Computed outward shift of the neighbours, maximum shift of a host atom and defect formation energy for a set of rhenium vacancies

This table collects the calculated outward shift of the neighbours, maximum shift of a host atom and defect formation energy of 7 rhenium vacancies. VASP 6.6.1 serves for all calculations, which use r2SCAN.

| crystal | crystal structure | defect | mean outward shift of neighbours (Å) | max. shift of a host atom (Å) | defect formation energy (eV) |
|---|---|---|---|---|---|
| ReO3 | ReO3 type | Re vacancy, cell of 31 atoms | 0.11 | 0.11 | 12.5 |
| Cs2ReCl6 | Fm-3m | Re vacancy, cell of 35 atoms | 0.65 | 0.65 | 8.2 |
| RuReB4 | P-6m2 | Re vacancy, cell of 23 atoms | -0.03 | 0.05 | 6.1 |
| Re2C | P6_3/mmc | Re vacancy, cell of 23 atoms | 0.02 | 0.12 | 4.5 |
| ReSeS | F-43m | Re vacancy, cell of 23 atoms | -0.01 | 0.23 | 3.2 |
| IrRe3 | I4/mmm | Re vacancy (site 2 of 2), cell of 31 atoms | -0.03 | 0.06 | 3.0 |
| ReMoTe2S2 | Imm2 | Re vacancy, cell of 23 atoms | -0.08 | 0.23 | 2.4 |

The table spans outward shift of the neighbours values between -0.08 Å, for the Re vacancy in ReMoTe2S2, and 0.65 Å, for the Re vacancy in Cs2ReCl6. A larger outward shift of the neighbours mostly goes with a higher defect formation energy in this set. The Re vacancy in ReSeS and the Re vacancy in RuReB4 illustrate a departure: the outward shift of the neighbours is -0.01 Å for the Re vacancy in ReSeS and -0.03 Å for the Re vacancy in RuReB4, but the defect formation energy of the Re vacancy in ReSeS (3.2 eV) is lower than that of the Re vacancy in RuReB4 (6.1 eV).